# Band gap, refractive index and volume per atom of crystals that contain magnesium

The table lists the band gap, refractive index and volume per atom of 14 crystals that contain magnesium, calculated with PBEsol in Quantum ESPRESSO.

```
crystal,band gap (eV),long-wavelength refractive index,volume per atom (Å³)
MgSiAs2 (Pna2_1),1.34,3.19,23.49
MgHfIn2O6 (P-3m1),1.49,2.19,12.55
Mg2TeSe (Cm),1.99,2.30,29.57
Mg2ZnO3 (Immm),2.84,1.96,9.47
MgAl2GeN4 (I-4),2.98,2.22,11.06
Mg2ZnO3 (P-3m1),3.09,1.94,9.47
Mg2SO (P4/mmm),3.12,2.15,13.78
Mg2GeO4 (spinel),3.24,1.85,10.10
MgS (NiAs type),3.34,2.36,17.47
MgHF (half-Heusler),4.13,1.73,9.61
MgCl2 (Pnnm),4.80,1.77,21.34
SrMgF4 (P4/nmm),5.92,1.51,12.90
MgF2 (P6_222),6.51,1.23,22.08
CsMgF3 (cubic perovskite),6.89,1.58,14.57
```

In most of the table, where the refractive index is higher, the band gap is smaller. Compare MgS (refractive index 2.36, band gap 3.34 eV) with Mg2ZnO3 (Immm) (refractive index 1.96, band gap 2.84 eV). The refractive index is higher for MgS, but the band gap is larger, contrary to the tendency.

No crystal in the table exceeds the refractive index of MgSiAs2, which is 3.19, and none falls below that of MgF2, which is 1.23. The 4 crystals that contain fluorine have a mean refractive index of 1.51. For the others the mean is 2.19. As is usual for PBEsol, the calculated band gaps tend to lie below measured values.